### Calculated minimum direct gaps of crystals of space group Pm

The table holds calculated minimum direct gaps of 13 crystals of space group Pm. Method: TPSS. Program: VASP. The structures used here come from a relaxation with PBE. That step came first. Unlike the other values, the mean atomic mass is fixed by the formula.

```
crystal,minimum direct gap (eV),mean atomic mass (u)
Si2GeN4,3.7,26.40
ScAlGa2N4,2.6,33.43
Y2SiGeO7,4.4,35.50
SiGe5N8,2.2,35.95
Zr2HfTiO8,3.1,44.73
Al2GaInP4,1.5,45.30
Ta3VO10,1.6,53.84
Ta3SbO10,2.4,58.90
ZrTi2Pb3O9,2.4,63.50
Hf2GeN4,1.4,69.38
ZrHf2Pb3O9,2.9,80.92
TaVSe5,0.5,89.54
Al2GaInSb4,0.2,90.69
```

Crystals with a higher mean atomic mass mostly have a smaller minimum direct gap. ZrHf2Pb3O9 and Al2GaInP4 break the trend. The mean atomic mass is higher for ZrHf2Pb3O9 (80.92 u) than for Al2GaInP4 (45.30 u). The minimum direct gap is larger for ZrHf2Pb3O9 (2.9 eV) than for Al2GaInP4 (1.5 eV). For Y2SiGeO7 and SiGe5N8, the mean atomic mass is close: 35.50 u and 35.95 u. The minimum direct gap, however, is 4.4 eV for Y2SiGeO7 and 2.2 eV for SiGe5N8. Y2SiGeO7 has the largest minimum direct gap in the table, 4.4 eV. The smallest minimum direct gap belongs to Al2GaInSb4, with 0.2 eV. Split the table by whether the crystals contain silicon. The 3 that do have a mean minimum direct gap of 3.4 eV. The others have a mean of 1.9 eV.